## Crystals of space group I4/mmm: calculated elastic constant C11, elastic constant C13, elastic constant C33 and density

The values of elastic constant C11, elastic constant C13, elastic constant C33 and density below were calculated, not measured. They cover 11 crystals of space group I4/mmm and were obtained with PET-OMat-S in UPET 0.3.1.

```
crystal       C11 (GPa)  C13 (GPa)  C33 (GPa)  density (g/cm³)
Li5BrCl4           57.8         20      47.18              2.4
InAu4Sn2Sb        102.2         33     105.12             11.0
BaGa2B2           139.3         42      66.86              5.6
HfAgGe            180.3         63     186.57             10.8
ZrGa2Fe2          116.2         86     191.28              7.4
Mg2MnNi4RhC2      255.5         87     387.53              6.7
Al3W2             173.4        122     269.99              9.6
Ta2NbC3           531.1        142     615.40             12.0
NiIr2Si6          216.2        158     215.12              7.6
Fe2PdPt5          327.2        159     265.14             16.7
Nb2MoN3           345.7        162     336.67              8.2
```

For the elastic constant C33, Li5BrCl4 marks the low end of the table and Ta2NbC3 the high end. As a tendency, a higher elastic constant C11 goes with a higher elastic constant C33. NiIr2Si6 and Al3W2 go against the tendency. The elastic constant C11 is higher for NiIr2Si6, at 216.2 GPa against 173.4 GPa. Its elastic constant C33 is still lower, at 215.12 GPa against 269.99 GPa.